Results for crystals that contain titanium: mean nearest-neighbour distance, density and formation energy

Listed here are the mean nearest-neighbour distance, density and formation energy of 7 crystals that contain titanium. Each value was computed with vdW-DF-cx in SIESTA 5.4.2.

```
crystal       structure  mean nearest-neighbour distance (Å)  density (g/cm³)  formation energy (eV/atom)
TiIr3Si3Ge           Pm                                2.437           10.710                     -0.5539
TiBr2Cl2             P2                                2.338            3.421                     -1.7478
ZrTi3N4Cl4         Cmm2                                2.164            3.431                     -1.9836
Rb2Ti2Au2PN3       Fmm2                                2.158            5.163                     -0.5699
TiMoN2             Pmm2                                2.140            7.330                     -1.5100
Zr2HfTi3H6           Pm                                1.906            6.280                     -0.4455
ZrTiSi2O8          Pmm2                                1.742            2.842                     -3.0824
```

The formation energy ranges from -3.0824 eV/atom for ZrTiSi2O8 to -0.4455 eV/atom for Zr2HfTi3H6. A higher density goes with a higher formation energy in most cases here. TiIr3Si3Ge and Zr2HfTi3H6 go against this. The density of TiIr3Si3Ge is higher, 10.710 g/cm³ against 6.280 g/cm³. Yet its formation energy is lower, -0.5539 eV/atom against -0.4455 eV/atom.